## Computed maximum zone-centre phonon frequency without LO shift, volume per atom, minimum optical phonon frequency and density for a set of crystals that contain germanium

A table of 12 crystals that contain germanium is given below, with the maximum zone-centre phonon frequency without LO shift, volume per atom, minimum optical phonon frequency and density of each. These quantities were computed with PBEsol, and Quantum ESPRESSO was used for the calculations.

```
crystal	max. phonon at Γ, no LO shift (cm⁻¹)	volume per atom (Å³)	min. optical phonon at Γ (cm⁻¹)	density (g/cm³)
SiGe (P6_3mc)	479.82	21.204	52.1	3.94
ZrHfGe2 (P4/mmm)	254.56	19.555	82.8	8.81
SiGe (Ama2)	470.00	21.267	65.3	3.93
GeC (wurtzite)	755.29	11.871	151.5	5.92
Si3GeO8 (P2/m)	944.85	8.241	195.3	4.78
Si5GeN8 (I-4)	936.94	9.862	219.2	3.91
Ir2SiGe (Heusler)	248.44	13.765	72.2	14.63
HfGeO4 (I4_1/a)	773.10	10.274	140.7	8.49
AlAgGe (half-Heusler)	224.69	19.050	116.1	6.03
PdPtGe (I-4m2)	232.80	16.216	126.8	12.77
GeSnSeS (R3m)	204.80	22.761	62.2	5.51
RuGe2 (I4/mmm)	237.75	14.722	122.8	9.26
```

The volume per atom ranges from 8.241 Å³ for Si3GeO8 to 22.761 Å³ for GeSnSeS. A larger volume per atom mostly goes with a lower minimum optical phonon frequency in this table, but not in every case. The trend does not hold everywhere. Compared with Ir2SiGe, AlAgGe has a larger volume per atom (19.050 Å³ against 13.765 Å³), but its minimum optical phonon frequency is higher (116.1 cm⁻¹ against 72.2 cm⁻¹).